### Computed substitution energy, change in volume per atom and density of states near the Fermi level for zirconium-doped crystals

This entry gives the calculated substitution energy, change in volume per atom and density of states near the Fermi level for 6 zirconium-doped crystals, obtained with r2SCAN+D3(BJ)-ATM in the unnamed code.

| crystal | crystal structure | defect | substitution energy (eV) | change in volume (%) | DOS within 0.4 eV of the Fermi level (states/eV per atom) |
|---|---|---|---|---|---|
| MoP2 | Cmc2_1 | Zr-doped, cell of 36 atoms | -0.4 | 1.920 | 0.20 |
| Pd | fcc | Zr-doped, cell of 27 atoms | -4.3 | 1.180 | 1.40 |
| TiTe2 | CdI2 type | Zr-doped, cell of 27 atoms | -0.5 | 1.643 | 0.45 |
| NbB2 | P6/mmm | Zr-doped, cell of 24 atoms | -0.9 | 1.286 | 0.31 |
| TiAl3 | Cu3Au type | Zr-doped, cell of 32 atoms | -0.3 | 1.324 | 0.50 |
| Hf3Te2S4 | P3m1 | Zr-doped, cell of 36 atoms | 0.0 | 0.107 | 0.20 |

The change in volume per atom and the density of states near the Fermi level show no clear relation in this table. Zr-doped MoP2 shows the largest change in volume per atom in the table, at 1.920 %, while Zr-doped Hf3Te2S4 shows the smallest change in volume per atom, at 0.107 %.

The defects are neutral, and their energies refer to atoms exchanged with the pure elements.